## Crystals that contain cobalt, calculated maximum atomic spin moment, formation energy and volume per atom

The table lists the maximum atomic spin moment, formation energy and volume per atom of 7 crystals that contain cobalt, as calculated with PBE+U in VASP 6.6.1.

| crystal | structure | max. spin moment of an atom (μB) | formation energy (eV/atom) | volume per atom (Å³) |
|---|---|---|---|---|
| Co11CuO16 | P2/m | 2.68 | -1.340 | 9.7 |
| ZrCo2O5 | Cmcm | 3.08 | -2.143 | 12.4 |
| Y4CoO7 | P-1 | 2.58 | -3.495 | 13.4 |
| Co2SbAsO6 | Cmcm | 2.72 | -1.570 | 13.5 |
| InCo6O8 | I4/mmm | 2.62 | -1.244 | 13.8 |
| CaV2CoO7 | P2_1 | 2.91 | -2.358 | 13.8 |
| CsSrCoO3 | Cmce | 2.88 | -1.999 | 17.9 |

The highest formation energy in the table is found for InCo6O8 (-1.244 eV/atom), the lowest for Y4CoO7 (-3.495 eV/atom). The maximum atomic spin moment cannot be told from the formation energy here, since no clear relation between the two is found.